### Calculated values of mean nearest-neighbour distance and surface energy across films with (001) faces

For 8 films with (001) faces, the mean nearest-neighbour distance and surface energy were calculated with MACE-MPA-0+D3(BJ) using MACE, and the results are collected in the table below.

```
crystal,crystal structure,film,mean nearest-neighbour distance (Å),surface energy (J/m²)
MgS(001),rock salt,13.1 Å,2.5384,0.7
CdSb(001),Pbca,17.1 Å,2.8080,0.5
TaNO(001),P2_1/c,7.7 Å,1.9593,1.8
InS(001),Pnnm,5.9 Å,2.4607,0.8
MgHf2O5(001),Cmcm,10.5 Å,1.9728,1.9
YNbO4(001),P2/c,10.5 Å,1.9670,1.1
GeN2(001),Pa-3,11.7 Å,1.6544,1.3
Cs2CdF4(001),I4/mmm,22.3 Å,2.4769,0.3
```

On the whole, the mean nearest-neighbour distance tends to fall as the surface energy rises. The tendency does not hold for MgHf2O5(001) and GeN2(001). The surface energy is 1.9 J/m² for MgHf2O5(001) and 1.3 J/m² for GeN2(001), while the mean nearest-neighbour distance is 1.9728 Å and 1.6544 Å respectively, so the mean nearest-neighbour distance of MgHf2O5(001) is larger.